Electron affinity and band gap of films that contain aluminium: calculated values

For 13 films that contain aluminium, the electron affinity and band gap were computed with r2SCAN in VASP, and the results appear in the table. The structures used here had first been relaxed with PBE.

```
crystal            crystal structure                     film  electron affinity (eV)  band gap (eV)
AlBN2(11-20)                    P3m1                    8.6 Å                    2.20            3.1
ScAlO3(001)                     Pnma                    7.5 Å                    2.61            4.2
AlH3(010)                       Pnnm                    3.7 Å                    2.69            3.9
TaAlO4(001)                     C2/m                   18.6 Å                    2.90            4.3
Al2CS(11-20)                     R3m                    6.9 Å                    3.56            1.4
AlGa4As5(11-20)                  R3m                    4.1 Å                    3.62            1.9
Al6Ga4Sb5As5(100)                  –   8 Å, Sb at the surface                    3.99            0.8
InAlN2(11-20)                   P3m1                   10.0 Å                    4.13            1.3
Al3SbAs2(110)                      –  12 Å, Sb at the surface                    4.23            0.8
Al2AsP(11-20)                    R3m                   11.9 Å                    4.33            1.4
Al2CO(100)                      Ima2                    7.9 Å                    4.35            0.7
AlGa2As3(11-20)                 P3m1                    6.1 Å                    4.80            0.6
Al2GaP3(010)                    Imm2                    5.8 Å                    4.94            0.9
```

Among these crystals, Al2GaP3(010) had the largest electron affinity, at 4.94 eV, and AlBN2(11-20) the smallest, at 2.20 eV. Crystals with a larger band gap mostly had a smaller electron affinity. Not every pair followed this tendency. TaAlO4(001) had the larger band gap (4.3 eV against 3.1 eV for AlBN2(11-20)), yet its electron affinity was larger: 2.90 eV against 2.20 eV.